**Data set on crystals of space group R-3m: density of states near the Fermi level and minimum optical phonon frequency**

The table below lists the density of states near the Fermi level and minimum optical phonon frequency of 9 crystals of space group R-3m, as calculated with PBEsol in SIESTA.

| crystal | DOS within 0.2 eV of the Fermi level (states/eV per atom) | min. optical phonon at Γ (cm⁻¹) |
|---|---|---|
| MgZrBi2 | 0.416 | 81.06 |
| NiCu4 | 0.468 | 75.85 |
| Li6ZnCd | 0.434 | 67.37 |
| CdSi2 | 0.274 | 54.29 |
| GaTlTe2 | 0.310 | 53.22 |
| Zn2TeSe | 0.277 | 45.49 |
| GeBi2Te2Se2 | 0.415 | 30.93 |
| Pd3Bi2Te2 | 0.429 | -39.20 |
| K4SnP2 | 0.875 | -144.19 |

The minimum optical phonon frequencies and densities of states near the Fermi level in the table show no consistent connection. The densities of states near the Fermi level range from 0.274 states/eV per atom for CdSi2 to 0.875 states/eV per atom for K4SnP2. The phonon frequencies are tabulated with imaginary values given as negative numbers. Any negative value therefore means that the structure is not stable in this form.